### Table of ionisation energy, electron affinity and minimum direct gap for films that contain aluminium

Listed here are the ionisation energy, electron affinity and minimum direct gap of 16 films that contain aluminium. All values were obtained from PW91 calculations run in SIESTA 5.4.2. Structural relaxation was done separately with PBEsol, and the relaxed structures were used as input.

| crystal | crystal structure | film | ionisation energy (eV) | electron affinity (eV) | minimum direct gap (eV) |
|---|---|---|---|---|---|
| AlInSe3(11-20) | R3c | 6.6 Å | 5.6 | 4.87 | 0.741 |
| AlInP2(11-20) | R3m | 6.0 Å | 5.4 | 4.79 | 0.587 |
| AlIn2P3(100) | I-4m2 | 6.1 Å | 5.2 | 4.69 | 0.786 |
| AlIn2N3(100) | Cmc2_1 | 5.1 Å | 4.7 | 4.24 | 0.444 |
| AlGaS3(010) | C2/m | 7.2 Å | 5.2 | 4.12 | 1.089 |
| Al2GaAs3(100) | Imm2 | 8.0 Å | 5.2 | 4.03 | 1.388 |
| AlGa2P2N(100) | Imm2 | 3.6 Å | 5.1 | 3.97 | 1.125 |
| Al3Ga2Sb5(100) | C2 | 9.7 Å | 4.5 | 3.95 | 0.545 |
| Al2GaIn2As5(010) | Cm | 8.3 Å | 5.1 | 3.89 | 1.409 |
| Al2PN(11-20) | P3m1 | 5.2 Å | 5.3 | 3.87 | 1.646 |
| AlN(110) | – | 11 Å, Al at the surface | 5.6 | 2.95 | 2.701 |
| AlGaSi2O7(001) | – | 9 Å, Ga at the surface | 6.8 | 2.65 | 4.160 |
| AlBN2(11-20) | R3m | 8.5 Å | 5.0 | 2.64 | 2.615 |
| LiAlO2(001) | P4_12_12 | 4.7 Å | 6.2 | 2.59 | 3.574 |
| YAlO3(100) | Pnma | 5.3 Å | 5.7 | 2.33 | 3.401 |
| Al2Si2O7(001) | – | 9 Å, Al at the surface | 7.0 | 2.14 | 4.927 |

Ionisation energy and minimum direct gap follow each other loosely: the crystals with a higher ionisation energy are mostly those with a larger minimum direct gap. A counterexample is given by AlInSe3(11-20) and AlBN2(11-20). Although AlInSe3(11-20) has the higher ionisation energy (5.6 eV against 5.0 eV), a smaller minimum direct gap is obtained for it (0.741 eV against 2.615 eV). The lowest ionisation energy is obtained for Al3Ga2Sb5(100) (4.5 eV) and the highest ionisation energy for Al2Si2O7(001) (7.0 eV).